**Crystals that contain oxygen: elastic constant C13 and Young's modulus**

The table lists the elastic constant C13 and Young's modulus of 13 crystals that contain oxygen, calculated with CHGNet 0.3.0 in the chgnet package. We take the mean atomic mass from the formula. It is not a calculation result.

| crystal | structure | C13 (GPa) | Young's modulus (GPa) | mean atomic mass (u) |
|---|---|---|---|---|
| La2TiFeO6 | P4/mmm | 110.46 | 157 | 47.75 |
| MgCd2CoO4 | R3m | 67.27 | 61 | 46.51 |
| Lu2O3 | R-3 | 60.25 | 162 | 79.59 |
| Li2TiMoO6 | R3 | 28.15 | 64 | 25.37 |
| CO2 | P4_12_12 | 36.53 | 219 | 14.67 |
| KScSn2O6 | P4/mmm | 90.83 | 95 | 41.75 |
| Sr3Zr2HfO9 | P4/mmm | 84.76 | 179 | 51.19 |
| ScFeBi2O6 | R3 | 50.69 | 100 | 61.48 |
| AgSn2SbO6 | R3 | 52.73 | 67 | 56.30 |
| LiNbO3 | R3c | 61.58 | 112 | 29.57 |
| TaVO4 | I-4m2 | 91.49 | 104 | 49.31 |
| MgCd2HgO4 | R3m | 75.37 | 46 | 64.21 |
| Sr3CoIrO6 | R-3c | 64.03 | 81 | 55.46 |

CO2 tops the table in Young's modulus with 219 GPa. MgCd2HgO4 sits at the bottom with 46 GPa. The table shows no clear relation between the mean atomic mass and the Young's modulus.